Calculated densities of states near the Fermi level of 11 crystals that contain iridium are given below. Method: rVV10. Program: VASP 6.6.1. The calculations use structures relaxed earlier with PBEsol. Mean atomic masses are taken from the formulas, not from the calculations.

| crystal | structure | mean atomic mass (u) | DOS within 0.2 eV of the Fermi level (states/eV per atom) |
|---|---|---|---|
| Pt5Ir4 | I4/mmm | 194 | 1.422 |
| PtIr3 | P6_3/mmc | 193 | 1.537 |
| Pd2Ir7 | P-31m | 173 | 1.176 |
| Ni2Ir7 | P-31m | 163 | 1.239 |
| SrIr2 | cubic Laves | 157 | 1.002 |
| Ir4SiGe | P-6m2 | 145 | 0.487 |
| Fe2Ni2Pt3Ir | Pmmm | 126 | 0.953 |
| Sc3Ir2RuP3 | Amm2 | 79 | 0.510 |
| MnAl2Ir | P4/mmm | 75 | 0.517 |
| Ir2RuSi6 | I4/mmm | 73 | 0.465 |
| Al4CoNi2Ir | Pmmm | 60 | 0.449 |

In most cases, the higher the density of states near the Fermi level, the higher the mean atomic mass. Against the tendency: density of states near the Fermi level 0.517 states/eV per atom for MnAl2Ir and 0.487 states/eV per atom for Ir4SiGe, mean atomic mass 75 u and 145 u. The mean atomic mass of MnAl2Ir is thus lower despite its higher density of states near the Fermi level.

Of the crystals listed, PtIr3 has the highest density of states near the Fermi level and Al4CoNi2Ir the lowest. Crystals that contain platinum (3 of them) average 1.304 states/eV per atom in density of states near the Fermi level. The remaining crystals average 0.731 states/eV per atom.